Silver-doped crystals that contain phosphorus compared by substitution energy and distance to the site's neighbours

Here are 6 silver-doped crystals that contain phosphorus, each with its substitution energy and distance to the site's neighbours. None of these numbers is measured. They come from r2SCAN calculations that I ran in VASP 6.6.1.

<table>
<tr><th>crystal</th><th>crystal structure</th><th>defect</th><th>substitution energy (eV)</th><th>mean distance to neighbours (Å)</th></tr>
<tr><td>Au2P3</td><td>C2/m</td><td>Ag-doped, cell of 30 atoms</td><td>0.3</td><td>2.40</td></tr>
<tr><td>ZnSnP2</td><td>I-42d</td><td>Ag-doped, cell of 32 atoms</td><td>1.7</td><td>2.45</td></tr>
<tr><td>Nb2Cd3P4</td><td>P-43m</td><td>Ag-doped, cell of 36 atoms</td><td>-0.1</td><td>2.46</td></tr>
<tr><td>CdSnP2</td><td>I-42d</td><td>Ag-doped, cell of 32 atoms</td><td>1.3</td><td>2.49</td></tr>
<tr><td>BaMg2P2</td><td>P-3m1</td><td>Ag-doped, cell of 30 atoms</td><td>2.3</td><td>2.67</td></tr>
<tr><td>MgPt5P</td><td>P4/mmm</td><td>Ag-doped, cell of 28 atoms</td><td>3.1</td><td>2.83</td></tr>
</table>

The highest substitution energy in the table belongs to Ag-doped MgPt5P, at 3.1 eV, and the lowest to Ag-doped Nb2Cd3P4, at -0.1 eV. Crystals with a larger distance to the site's neighbours mostly turn out to have a higher substitution energy as well. Ag-doped Nb2Cd3P4 and Ag-doped Au2P3 break the pattern. With 2.46 Å, Ag-doped Nb2Cd3P4 has the larger distance to the site's neighbours (against 2.40 Å for Ag-doped Au2P3), while its substitution energy of -0.1 eV is lower than the 0.3 eV of Ag-doped Au2P3. I find Ag-doped ZnSnP2 and Ag-doped Nb2Cd3P4 close in distance to the site's neighbours (2.45 Å and 2.46 Å) but well apart in substitution energy (1.7 eV and -0.1 eV). The defects carry no charge, and their energies refer to atoms exchanged with the pure elements.